The distance to the site's neighbours and change in volume per atom of 11 point defects in crystals that contain lead were calculated with PET-OMAD-S, using UPET, and are collected in the table.

```
crystal,crystal structure,defect,mean distance to neighbours (Å),change in volume (%)
La4Pb3,I-43d,"Ag-doped, cell of 28 atoms",3.3114,-1.0
GePb,zinc blende,12.5% Al,2.5313,-3.7
Sn4PbTe4S,I4/mmm,12.5% Sb,3.0923,-0.1
Nb3Pb,Pm-3n,"Ga-doped, cell of 32 atoms",2.8717,-1.2
AlPbS2F,P4/mmm,16.7% O,1.7565,0.4
Ag5Pb2O6,P-31m,25% In,2.1857,-2.2
SnPbTeSe,R3m,"Bi-doped, cell of 28 atoms",3.1254,-0.1
Pb6SeS5,C2/m,16.7% Bi,2.8690,-0.9
Sn4PbSe5,I4/mmm,25% Cu,2.8909,-4.9
ZrTiPb2O6,P4mm,16.7% N,2.2329,1.1
MgPb2,P-6m2,"Bi-doped, cell of 24 atoms",3.3399,0.3
```

Within the present data, the distance to the site's neighbours gives no clear indication of the change in volume per atom. With 3.3399 Å, Bi-doped MgPb2 shows the largest distance to the site's neighbours of the crystals listed, whereas AlPbS2F with 16.7% O shows the smallest distance to the site's neighbours, 1.7565 Å. Pb6SeS5 with 16.7% Bi and Sn4PbSe5 with 25% Cu have nearly the same distance to the site's neighbours (2.8690 Å and 2.8909 Å), but their change in volume per atom differs clearly: -0.9 % against -4.9 %.